# Crystals that contain indium, with calculated density and formation energy

Listed here are 14 crystals that contain indium together with their density and formation energy. The values were computed with PBE in VASP. The mean atomic mass requires no calculation of the kind described here. It is fixed by the formula. It is known that PBE slightly overestimates volumes, so the densities obtained are slightly underestimated.

```json
[
  {"crystal": "In3Au7 (C2)", "density (g/cm³)": 14.759, "formation energy (eV/atom)": -0.1151, "mean atomic mass (u)": 172.32},
  {"crystal": "GaIn2Bi3 (P3m1)", "density (g/cm³)": 6.737, "formation energy (eV/atom)": 0.0222, "mean atomic mass (u)": 154.38},
  {"crystal": "Sr2YInTe5 (Cmc2_1)", "density (g/cm³)": 5.370, "formation energy (eV/atom)": -1.2446, "mean atomic mass (u)": 113.00},
  {"crystal": "GaIn5Sb4AsP (Cm)", "density (g/cm³)": 5.287, "formation energy (eV/atom)": -0.1417, "mean atomic mass (u)": 103.06},
  {"crystal": "In6SbAsP4 (C2)", "density (g/cm³)": 4.904, "formation energy (eV/atom)": -0.1943, "mean atomic mass (u)": 84.12},
  {"crystal": "AlIn3As4 (Amm2)", "density (g/cm³)": 4.977, "formation energy (eV/atom)": -0.2844, "mean atomic mass (u)": 83.89},
  {"crystal": "In2AsP (Pca2_1)", "density (g/cm³)": 5.455, "formation energy (eV/atom)": -0.1122, "mean atomic mass (u)": 83.88},
  {"crystal": "LuIn2N3 (Immm)", "density (g/cm³)": 9.287, "formation energy (eV/atom)": -0.3730, "mean atomic mass (u)": 74.44},
  {"crystal": "AlInCu (half-Heusler)", "density (g/cm³)": 6.022, "formation energy (eV/atom)": -0.0267, "mean atomic mass (u)": 68.45},
  {"crystal": "AlIn2AsP2 (Cm)", "density (g/cm³)": 4.294, "formation energy (eV/atom)": -0.3301, "mean atomic mass (u)": 65.58},
  {"crystal": "ScTa2InO8 (P2)", "density (g/cm³)": 7.340, "formation energy (eV/atom)": -2.7767, "mean atomic mass (u)": 54.14},
  {"crystal": "YScIn2N4 (C2)", "density (g/cm³)": 6.629, "formation energy (eV/atom)": -0.7183, "mean atomic mass (u)": 52.44},
  {"crystal": "Ga2InCuO4 (P-6m2)", "density (g/cm³)": 6.421, "formation energy (eV/atom)": -1.3722, "mean atomic mass (u)": 47.73},
  {"crystal": "Mg14InSb (P-6m2)", "density (g/cm³)": 2.607, "formation energy (eV/atom)": -0.0466, "mean atomic mass (u)": 36.05}
]
```

The density ranges from 2.607 g/cm³ for Mg14InSb to 14.759 g/cm³ for In3Au7. The values of the mean atomic mass and of the density appear unrelated in this table.